Computed elastic constant C12 and mean nearest-neighbour distance for a set of crystals of space group Fm-3m

A table of 12 crystals of space group Fm-3m is given below, with the elastic constant C12 and mean nearest-neighbour distance of each. These quantities were computed with MACE-MPA-0, and MACE 0.3.16 was used for the calculations.

| crystal | C12 (GPa) | mean nearest-neighbour distance (Å) |
|---|---|---|
| CuAg7 | 76.93 | 2.91 |
| TaNb3 | 133.21 | 2.87 |
| Ag3Mo | 104.15 | 2.85 |
| Nb3Mo | 129.85 | 2.83 |
| FeW3 | 221.49 | 2.69 |
| Ba2AlOsS6 | 55.27 | 2.59 |
| Ni7Au | 158.21 | 2.56 |
| Nb6AlSnC2 | 129.08 | 2.31 |
| Sr2MgMoO6 | 85.51 | 2.13 |
| Co21Ni2B6 | 169.28 | 2.11 |
| LaYAl2O6 | 124.32 | 2.04 |
| ZrCd2SiO6 | 126.35 | 2.01 |

In this table, mean nearest-neighbour distance and elastic constant C12 are not related in any clear way. Ba2AlOsS6 and Ni7Au have nearly the same mean nearest-neighbour distance, 2.59 Å and 2.56 Å, but clearly different values of elastic constant C12: 55.27 GPa for Ba2AlOsS6 and 158.21 GPa for Ni7Au.